### Computed defect formation energy, maximum shift of a host atom and outward shift of the neighbours across cadmium vacancies

We report the defect formation energy, maximum shift of a host atom and outward shift of the neighbours of 7 cadmium vacancies. The values were obtained from r2SCAN calculations in VASP.

| crystal | crystal structure | defect | defect formation energy (eV) | max. shift of a host atom (Å) | mean outward shift of neighbours (Å) |
|---|---|---|---|---|---|
| CdSe | wurtzite | Cd vacancy, cell of 35 atoms | 3.86 | 0.2 | -0.142 |
| CdHgSeS | P3m1 | Cd vacancy, cell of 35 atoms | 3.59 | 0.2 | -0.222 |
| Cr2CdSe4 | spinel | Cd vacancy, cell of 27 atoms | 2.45 | 0.1 | -0.072 |
| CdCu2GeSe4 | I-42m | Cd vacancy, cell of 31 atoms | 1.89 | 0.2 | -0.213 |
| KCdSb | P4/nmm | Cd vacancy, cell of 23 atoms | 1.38 | 0.1 | 0.017 |
| NaCdSb | Pnma | Cd vacancy, cell of 23 atoms | 1.33 | 0.3 | -0.020 |
| Mg2Cd3Ag3 | P-6m2 | Cd vacancy, cell of 23 atoms | 0.66 | 0.2 | -0.055 |

The outward shift of the neighbours mostly decreases as the defect formation energy increases, so a higher defect formation energy usually means a smaller outward shift of the neighbours. The Cd vacancy in KCdSb and the Cd vacancy in Mg2Cd3Ag3 run against this tendency. The Cd vacancy in KCdSb has the higher defect formation energy of the two (1.38 eV against 0.66 eV), yet its outward shift of the neighbours is larger (0.017 Å against -0.055 Å). The highest defect formation energy in the table belongs to the Cd vacancy in CdSe, at 3.86 eV, and the lowest defect formation energy to the Cd vacancy in Mg2Cd3Ag3, at 0.66 eV. For the 4 crystals that contain selenium, the mean defect formation energy is 2.95 eV. The remaining crystals average 1.12 eV.